**Density, minimum direct gap and lattice parameter a for a set of crystals with the zinc-blende structure**

Below are the density, minimum direct gap and lattice parameter a for 11 crystals with the zinc-blende structure, calculated with RPBE+D3 as implemented in GPAW. The mean atomic mass does not depend on the calculations at all, as it is fixed by the formula.

| crystal | density (g/cm³) | mean atomic mass (u) | minimum direct gap (eV) | a (Å) |
|---|---|---|---|---|
| GaAs | 5.1 | 72 | 0.36 | 5.7390 |
| InP | 4.6 | 73 | 0.64 | 5.9326 |
| ZnSe | 5.3 | 72 | 1.45 | 5.6722 |
| GaN | 5.7 | 42 | 1.50 | 4.5912 |
| AlSb | 4.2 | 74 | 1.51 | 6.1893 |
| GaP | 4.0 | 50 | 1.68 | 5.5231 |
| AlAs | 3.6 | 51 | 2.00 | 5.7062 |
| BAs | 5.1 | 43 | 3.27 | 4.8051 |
| AlP | 2.3 | 29 | 3.30 | 5.4874 |
| BP | 3.0 | 21 | 3.40 | 4.5432 |
| SiC | 3.2 | 20 | 4.54 | 4.3807 |

Crystals with a larger minimum direct gap tend to have a lower mean atomic mass, though the trend is not strict. This does not hold for AlAs and GaN: the minimum direct gap of AlAs is larger (2.00 eV compared with 1.50 eV), but its mean atomic mass is higher, 51 u against 42 u. Going down the group in the series AlP 3.30 eV, AlAs 2.00 eV, AlSb 1.51 eV, the minimum direct gap falls at every step. The minimum direct gap is largest for SiC, at 4.54 eV, and smallest for GaAs, at 0.36 eV.